This table lists the minimum direct gap, ionisation energy and electron affinity of 15 films with (11-20) faces that contain germanium. All values were calculated with HSE06@PBE in GPAW 26.7.0. Before these calculations, each structure was relaxed with PBEsol.

| crystal | crystal structure | film | minimum direct gap (eV) | ionisation energy (eV) | electron affinity (eV) |
|---|---|---|---|---|---|
| GeTe(11-20) | R3m | 4.2 Å | 1.0 | 4.540 | 3.74 |
| Ge2SnTe2Se(11-20) | P3m1 | 8.4 Å | 1.0 | 4.743 | 3.88 |
| GeSnTeS(11-20) | R3m | 8.2 Å | 1.2 | 4.872 | 3.77 |
| Ge2TeS(11-20) | R3m | 8.0 Å | 1.3 | 4.989 | 3.79 |
| SrAlGeH(11-20) | P3m1 | 8.5 Å | 1.3 | 4.187 | 3.20 |
| GeSnTeSe(11-20) | R3m | 4.2 Å | 1.3 | 4.887 | 3.66 |
| Si3Ge(11-20) | R3m | 9.7 Å, H-capped | 1.6 | 4.952 | 3.30 |
| MgGeN2(11-20) | R-3m | 8.9 Å | 1.8 | 5.250 | 3.48 |
| GeS(11-20) | R3m | 3.8 Å | 2.2 | 5.355 | 3.64 |
| InAgGe2O6(11-20) | R-3 | 7.8 Å | 2.6 | 7.683 | 5.16 |
| Si2Ge(11-20) | P-3m1 | 3.9 Å, H-capped | 2.8 | 5.444 | 2.66 |
| SiGe2(11-20) | P3m1 | 4.0 Å, H-capped | 2.8 | 5.361 | 2.56 |
| ZnGeO3(11-20) | R-3 | 10.0 Å | 3.6 | 8.694 | 5.11 |
| GeSiC2(11-20) | R3m | 4.7 Å, H-capped | 3.9 | 5.597 | 1.81 |
| MgGeO3(11-20) | R-3 | 9.9 Å | 4.4 | 8.293 | 3.93 |

Now compare minimum direct gap and ionisation energy. Crystals with a larger minimum direct gap mostly have a higher ionisation energy as well. This is a tendency, not a strict rule. The trend does not hold for every pair. Compare SrAlGeH(11-20) with Ge2SnTe2Se(11-20). The minimum direct gap of SrAlGeH(11-20) is 1.3 eV, that of Ge2SnTe2Se(11-20) is 1.0 eV. But the ionisation energy of SrAlGeH(11-20) is lower, at 4.187 eV against 4.743 eV. Now group the crystals. Take the 3 that contain oxygen. Their minimum direct gap averages 3.5 eV. For the rest, the average is 1.9 eV.